### Product of resistivity and mean free path and electron mean free path at 300 K of crystals that contain nickel from calculation

The following table gives calculated values of product of resistivity and mean free path and electron mean free path at 300 K for 11 crystals that contain nickel. The calculations were carried out in the unnamed code at the PBEsol level.

```
crystal            resistivity × mean free path (×10⁻¹⁶ Ω m²)  electron mean free path at 300 K (nm)
Al3NiCuIr (P4mm)                                        17.89                                   20.3
Al2NiRu (Heusler)                                       12.86                                   25.9
ZrInNi4 (F-43m)                                         12.19                                    3.8
In2Ni (I4/mcm)                                          10.46                                   11.5
Mg2Ni3P (R-3m)                                          10.35                                    7.5
AlNi (WC type)                                          10.07                                   21.9
HfAlNi2 (Heusler)                                        9.47                                    3.0
Al2NiPt (Heusler)                                        7.89                                   13.1
NiCu3 (P4/mmm)                                           7.02                                   26.2
NiH (rock salt)                                          6.89                                   17.8
NiCu2 (I4/mmm)                                           6.73                                   25.9
```

The values of product of resistivity and mean free path give no useful indication of the electron mean free path at 300 K within this set of crystals. The calculated product of resistivity and mean free path reaches its largest value for Al3NiCuIr, namely 17.89 ×10⁻¹⁶ Ω m², and its smallest for NiCu2, namely 6.73 ×10⁻¹⁶ Ω m².